# Calculated mean nearest-neighbour distance and density of crystals of space group I-4m2 that contain nitrogen

We calculated the mean nearest-neighbour distance and density of 7 crystals of space group I-4m2 that contain nitrogen with PET-OMAD-S, using UPET, and list them in the following table. The listed mean atomic mass derives from composition alone, not from the calculations.

```
crystal       mean nearest-neighbour distance (Å)  mean atomic mass (u)  density (g/cm³)
Al2InP2N                                     2.20                 40.79              3.8
AlIn2AsN2                                    2.15                 59.93              5.9
YGa2Sb2N5                                    2.12                 54.19              5.9
WMoN                                         2.10                 97.93             13.7
ScGa2N3                                      1.98                 37.74              5.1
ScAl2Ga4InN8                                 1.95                 37.79              5.2
TiSiN                                        1.93                 29.99              4.5
```

In most cases, the higher the density, the higher the mean atomic mass. The trend does not hold for ScGa2N3 and Al2InP2N, among others: ScGa2N3 has the higher density of the two (5.1 g/cm³ against 3.8 g/cm³) but a lower mean atomic mass (37.74 u against 40.79 u). Although the atoms of Al2InP2N are heavier, its density is below that of ScGa2N3. Its volume per atom of 17.73 Å³, compared with 12.28 Å³ for ScGa2N3, accounts for this. The density is highest for WMoN, at 13.7 g/cm³, and lowest for Al2InP2N, at 3.8 g/cm³.